Point defects in crystals that contain gallium: calculated substitution energy and distance to the site's neighbours

For 9 point defects in crystals that contain gallium, the table reports substitution energy and distance to the site's neighbours. All entries come from SevenNet-l3i5 calculations run in SevenNet.

| crystal | crystal structure | defect | substitution energy (eV) | mean distance to neighbours (Å) |
|---|---|---|---|---|
| Al5GaN6 | R3 | Mg-doped, cell of 48 atoms | 2.6 | 2.0522 |
| GaInSeS | – | As-doped, sheet, cell of 36 atoms | 1.0 | 2.4877 |
| LiGa2Pd | Heusler | Co-doped, cell of 32 atoms | 0.9 | 2.5343 |
| Ga3Sb2As | P3m1 | Sn-doped, cell of 24 atoms | 0.6 | 2.8235 |
| Nb3Ga | Pm-3n | Zn-doped, cell of 32 atoms | 0.6 | 2.9131 |
| AlGaInP3 | P3m1 | Mg-doped, cell of 24 atoms | 0.4 | 2.5198 |
| MgGaNi2 | Heusler | Mn-doped, cell of 32 atoms | 0.2 | 2.4634 |
| LuAl2GaO6 | R3 | Si-doped, cell of 40 atoms | 0.1 | 1.8878 |
| AlGa3InSb5 | R3m | Te-doped, cell of 30 atoms | −0.5 | 2.8794 |

No clear relation between distance to the site's neighbours and substitution energy appears in this table. Of the entries, 4 contain aluminium. Their mean distance to the site's neighbours is 2.3348 Å, against 2.6444 Å for the remainder. Values of distance to the site's neighbours range from 1.8878 Å for Si-doped LuAl2GaO6 up to 2.9131 Å for Zn-doped Nb3Ga. All defects are neutral. Their energies refer to atoms exchanged with the pure elements.